## Calculated surface energy, mean nearest-neighbour distance, band gap and electron affinity of films with (001) faces that contain oxygen

Below are 18 films with (001) faces that contain oxygen. For each one, VASP 6.6.1 calculations at the PBEsol level give the surface energy, mean nearest-neighbour distance, band gap and electron affinity shown.

\begin{tabular}{lrrrrrr}
\hline
crystal & crystal structure & film & surface energy (J/m²) & mean nearest-neighbour distance (Å) & band gap (eV) & electron affinity (eV) \\
\hline
SnSO(001) & P2\_13 & 5.7 Å & 0.38 & 2.17 & 0.55 & 5.45 \\
Y2O3(001) & P-42\_1c & 11.7 Å & 1.32 & 2.10 & 2.42 & 1.65 \\
ZrHfO4(001) & P2/c & 7.9 Å & 1.28 & 2.05 & 3.45 & 2.53 \\
Sb2O3(001) & Pccn & 10.8 Å & 0.80 & 2.01 & 1.87 & 3.45 \\
LiGaO2(001) & I4\_1/amd & 4.3 Å & 1.18 & 1.99 & 0.87 & 4.91 \\
HfO2(001) & P2\_1/c & 7.8 Å & 1.61 & 1.98 & 4.22 & 3.02 \\
ZnSnO3(001) & C2/m & 11.8 Å & 0.69 & 1.95 & 1.62 & 6.16 \\
BaO2(001) & I4/mmm & 3.4 Å & 0.32 & 1.93 & 2.44 & 1.76 \\
ScAlO3(001) & Pnma & 9.8 Å & 1.82 & 1.91 & 3.60 & 2.79 \\
ZnSb2O6(001) & P4\_2/mnm & 4.7 Å & 2.21 & 1.90 & 0.98 & 6.12 \\
MgGeO2(001) & Pnma & 10.1 Å & 0.53 & 1.89 & 1.75 & 3.71 \\
TiMoN2O2(001) & C2/m & 18.9 Å & 0.77 & 1.84 & 1.32 & 5.11 \\
GeSnO4(001) & I4\_1/a & 8.0 Å & 0.80 & 1.84 & 1.24 & 6.62 \\
HfGeO4(001) & I4\_1/a & 7.8 Å & 1.14 & 1.83 & 3.68 & 3.90 \\
BiVO4(001) & I4\_1/a & 5.8 Å & 0.38 & 1.81 & 2.63 & 4.65 \\
Ti2GeO6(001) & C2 & 17.8 Å & 1.56 & 1.75 & 3.44 & 3.63 \\
SiO2(001) & P4\_12\_12 & 5.2 Å & 2.06 & 1.57 & 3.34 & 4.29 \\
Ag2CO3(001) & P2\_1/m & 9.8 Å & 0.34 & 1.56 & 1.15 & 5.00 \\
\hline
\end{tabular}

The electron affinity and the band gap mostly move in opposite directions: where the electron affinity is larger, the band gap is usually smaller. The tendency breaks for HfGeO4(001) and Y2O3(001). With 3.90 eV against 1.65 eV, the electron affinity of HfGeO4(001) is larger, yet its band gap (3.68 eV) is larger than that of Y2O3(001) (2.42 eV).